Volume per atom, elastic constant C33, Young's modulus and lattice parameter c for crystals of space group R-3m that contain sulfur: calculated values

Here we have 7 crystals of space group R-3m that contain sulfur. Their volume per atom, elastic constant C33, Young's modulus and lattice parameter c were computed with PBEsol, using Quantum ESPRESSO.

```
crystal  volume per atom (Å³)  C33 (GPa)  Young's modulus (GPa)    c (Å)
K4SeS                    34.4      30.88                  24.17  25.7977
CsLaS2                   31.5      68.16                  55.42  23.7731
NaScS2                   19.7      85.95                  89.72  19.6662
YTlS2                    25.0      90.67                  74.35  22.0957
KAsS2                    22.4      90.88                  78.51  21.7004
RbScS2                   23.5     103.93                  80.77  22.4537
AlAuS2                   19.1     352.10                  81.77  21.3554
```

At one end of the elastic constant C33 range we find AlAuS2 with 352.10 GPa, and at the other end K4SeS with 30.88 GPa. On the whole, a crystal with a higher elastic constant C33 usually has a smaller volume per atom. The tendency does not hold for RbScS2 compared with NaScS2. Although the elastic constant C33 of RbScS2 is higher, at 103.93 GPa against 85.95 GPa, its volume per atom of 23.5 Å³ is larger than the 19.7 Å³ of NaScS2.